### Crystals of space group P-4m2: effective hole mass, density and lattice parameter a

For 7 crystals of space group P-4m2, the effective hole mass, density and lattice parameter a were calculated with rSCAN using GPAW 26.7.0. The results are given below.

| crystal | hole mass (mₑ) | density (g/cm³) | a (Å) |
|---|---|---|---|
| GaBP2 | 0.2 | 3.7 | 3.496 |
| Al2SbAs | 0.2 | 4.0 | 4.191 |
| LuTaO4 | 1.5 | 10.5 | 3.541 |
| ScTaO4 | 1.3 | 7.7 | 3.486 |
| LaTaO4 | 2.9 | 8.5 | 3.610 |
| YGaN2 | 1.4 | 5.3 | 3.475 |
| B2SbP | 0.2 | 5.0 | 3.439 |

The 3 crystals that contain tantalum have a mean effective hole mass of 1.9 mₑ, the others one of 0.5 mₑ. As a rule, though with exceptions, the crystals with a larger effective hole mass also have a higher density. The tendency does not hold for LaTaO4 and LuTaO4. Although LaTaO4 has the larger effective hole mass, 2.9 mₑ compared with 1.5 mₑ, its density of 8.5 g/cm³ is lower than the 10.5 g/cm³ of LuTaO4.